The table lists the Poisson's ratio and density of 7 crystals of space group Pmc2_1, calculated with MACE-MPA-0 in MACE. No calculation is involved in the mean atomic mass. It is fixed by the formula.

\begin{tabular}{lrrr}
\hline
crystal & Poisson's ratio & density (g/cm³) & mean atomic mass (u) \\
\hline
HfMoO5 & 0.27 & 4.6 & 50.6 \\
TaGaO4 & 0.26 & 6.9 & 52.4 \\
ScTaGa2Ni2 & 0.35 & 8.9 & 80.5 \\
ScTaGa2Pd2 & 0.35 & 9.6 & 96.4 \\
NiIrGe2 & 0.32 & 11.1 & 99.0 \\
La2Te2BrCl & 0.30 & 6.1 & 108.1 \\
ScTaGa2Pt2 & 0.35 & 12.6 & 125.9 \\
\hline
\end{tabular}

Crystals with a higher Poisson's ratio tend to have a higher density as well. ScTaGa2Ni2 has a higher Poisson's ratio than NiIrGe2, 0.35 against 0.32, but a lower density, 8.9 g/cm³ against 11.1 g/cm³. This runs against the trend. The 3 crystals that contain scandium have a mean Poisson's ratio of 0.35. For the others, the mean is 0.29.